We start with 7 crystals of space group P6_322. Their elastic constant C11 and mean nearest-neighbour distance were calculated with PET-MAD-S 1.6 in UPET 0.3.1, and the table shows the results.

```
crystal  C11 (GPa)  mean nearest-neighbour distance (Å)
Cu5Mo          261                                2.558
NbCu5          251                                2.558
TaCu5          269                                2.558
Al5Mo          235                                2.732
Al5W           229                                2.739
TaAl5          173                                2.784
NbAl5          153                                2.793
```

The mean nearest-neighbour distance runs against the elastic constant C11 here. In most pairs of crystals, the one with the higher elastic constant C11 has the smaller mean nearest-neighbour distance.